Computed distance to the site's neighbours and change in volume per atom of point defects in crystals that contain nitrogen

Calculations with PET-OMAD-S, performed in UPET, yield the distance to the site's neighbours and change in volume per atom of the 13 point defects in crystals that contain nitrogen listed below.

| crystal | crystal structure | defect | mean distance to neighbours (Å) | change in volume (%) |
|---|---|---|---|---|
| HfTi3C3N | R3m | 16.7% Pb | 2.5584 | 7.900 |
| AlGa2N3 | R3 | Si-doped, cell of 48 atoms | 1.7904 | -0.840 |
| CrMo3N4 | P-6m2 | O-doped, cell of 32 atoms | 2.2123 | 0.360 |
| ZrHf3N4 | I4/mmm | 12.5% C | 2.2399 | 0.937 |
| TiMoN2 | P-6m2 | Bi-doped, cell of 36 atoms | 2.3464 | 3.807 |
| Ta3CN2 | P-6m2 | V-doped, cell of 24 atoms | 2.1642 | -1.518 |
| Ti3CN2 | P-3m1 | Hf-doped, cell of 24 atoms | 2.1854 | 2.214 |
| Sc3InN4 | R-3m | Ge-doped, cell of 32 atoms | 2.1391 | -1.903 |
| HfWN | P31m | P-doped, cell of 27 atoms | 2.5491 | 3.550 |
| Zr3HfCN3 | I4mm | 8.33% O | 2.3514 | 0.085 |
| TaMoN | P4/nmm | 12.5% W | 2.1760 | -0.452 |
| TaMoN2 | Pmm2 | 25% O | 2.2353 | 1.405 |
| TiN | rock salt | 12.5% Nb | 2.1495 | 1.712 |

The change in volume per atom and the distance to the site's neighbours tend to rise together across the table. Of Hf-doped Ti3CN2 and Zr3HfCN3 with 8.33% O, it is Hf-doped Ti3CN2 that has the larger change in volume per atom (2.214 %, against 0.085 % for Zr3HfCN3 with 8.33% O). Its distance to the site's neighbours, however, is smaller: 2.1854 Å against 2.3514 Å. The distance to the site's neighbours ranges from 1.7904 Å for Si-doped AlGa2N3 to 2.5584 Å for HfTi3C3N with 16.7% Pb. Averaged over the 4 crystals that contain hafnium, the distance to the site's neighbours is 2.4247 Å, compared with 2.1554 Å for the others.